The values of maximum gap near the Fermi level, distance to the site's neighbours and change in volume per atom shown here for 16 point defects in crystals that contain aluminium were obtained from calculations with PBE, run in CP2K.

\begin{tabular}{lrrrrr}
\hline
crystal & crystal structure & defect & max. gap near the Fermi level (eV) & mean distance to neighbours (Å) & change in volume (\%) \\
\hline
ScAlGa2N4 & P-42m & Si-doped, cell of 32 atoms & 2.4 & 1.80 & -0.6 \\
ZnAl4SnO8 & C2/m & 12.5\% N & 1.5 & 1.93 & -2.3 \\
Al2GaN3 & P6\_3mc & 4.17\% C & 2.5 & 1.97 & 0.5 \\
AlAgO2 & R-3m & Mg-doped, cell of 28 atoms & 1.5 & 2.08 & 1.4 \\
ScAlCu2O4 & P2/m & 25\% Cd & 1.2 & 2.16 & 3.9 \\
GaAlP2 & R3m & 14.3\% Si & 1.6 & 2.30 & -0.9 \\
AlGaO3 & R32 & 16.7\% F & 2.2 & 2.31 & 10.0 \\
Al3Ga2As3P2 & Cm & 11.1\% Si & 1.4 & 2.40 & -0.3 \\
Al3SbAs2 & I-4m2 & Ge-doped, cell of 30 atoms & 1.1 & 2.49 & -1.4 \\
Al2GaInP4 & Pm & 12.5\% Ge & 0.6 & 2.50 & 1.9 \\
Al3As2P & P3m1 & Ge-doped, cell of 24 atoms & 0.7 & 2.51 & 0.6 \\
AlIn2AsP2 & I-4m2 & Si-doped, cell of 30 atoms & 0.6 & 2.58 & -0.2 \\
Al2AsP & P-4m2 & Sn-doped, cell of 32 atoms & 0.7 & 2.61 & 1.8 \\
Al5GaAs6 & Pmm2 & Sn-doped, cell of 24 atoms & 0.5 & 2.64 & 2.4 \\
Al2In2SbAs2P & Pmm2 & 12.5\% Se & 0.3 & 2.70 & 1.2 \\
Al4Sb3As & Amm2 & Pb-doped, cell of 32 atoms & 0.3 & 2.91 & 2.1 \\
\hline
\end{tabular}

In most pairs of crystals, the one with the larger distance to the site's neighbours has the smaller maximum gap near the Fermi level. The comparison of AlGaO3 with 16.7% F with ZnAl4SnO8 with 12.5% N runs against the tendency: the distance to the site's neighbours of AlGaO3 with 16.7% F is larger (2.31 Å against 1.93 Å), whereas its maximum gap near the Fermi level is larger (2.2 eV against 1.5 eV). The distance to the site's neighbours ranges from 1.80 Å for Si-doped ScAlGa2N4 to 2.91 Å for Pb-doped Al4Sb3As.